## Table of ionisation energy and band gap for films with (110) faces

For this exercise we computed the ionisation energy and band gap of 12 films with (110) faces with r2SCAN, using VASP, and collected the results in the following table. The structures entering these calculations come from an earlier relaxation with PBEsol.

| crystal | crystal structure | film | ionisation energy (eV) | band gap (eV) |
|---|---|---|---|---|
| KCl(110) | – | 9 Å, K at the surface | 6.146 | 5.22 |
| SiC(110) | zinc blende | 9.2 Å, H-capped | 5.307 | 2.41 |
| AlN(110) | zinc blende | 4.6 Å | 5.382 | 2.05 |
| GaAgSe2(110) | I-42d | 6.3 Å | 5.975 | 1.62 |
| GaAs(110) | zinc blende | 8.0 Å | 5.204 | 1.25 |
| SnO2(110) | rutile | 10.1 Å | 7.573 | 1.13 |
| AlSb(110) | zinc blende | 8.7 Å | 5.106 | 0.93 |
| InSb(110) | – | 12 Å, Sb at the surface | 4.726 | 0.84 |
| Sb2AsS2(110) | C2/m | 11.0 Å | 5.214 | 0.47 |
| ScInN2(110) | – | 9 Å, Sc at the surface | 3.857 | 0.43 |
| CdS(110) | rock salt | 17.2 Å | 5.138 | 0.33 |
| LiAsSe2(110) | C2/m | 16.3 Å | 5.137 | 0.31 |

The ionisation energy ranges from 3.857 eV for ScInN2(110) up to 7.573 eV for SnO2(110). Crystals with a larger band gap tend to have a higher ionisation energy as well.

Contrary to this tendency, SiC(110) has a larger band gap than SnO2(110) (2.41 eV against 1.13 eV), while its ionisation energy is lower (5.307 eV against 7.573 eV). Likewise, the ionisation energy of InSb(110), 4.726 eV, is lower than that of CdS(110), 5.138 eV, even though the band gap of InSb(110) is larger (0.84 eV versus 0.33 eV).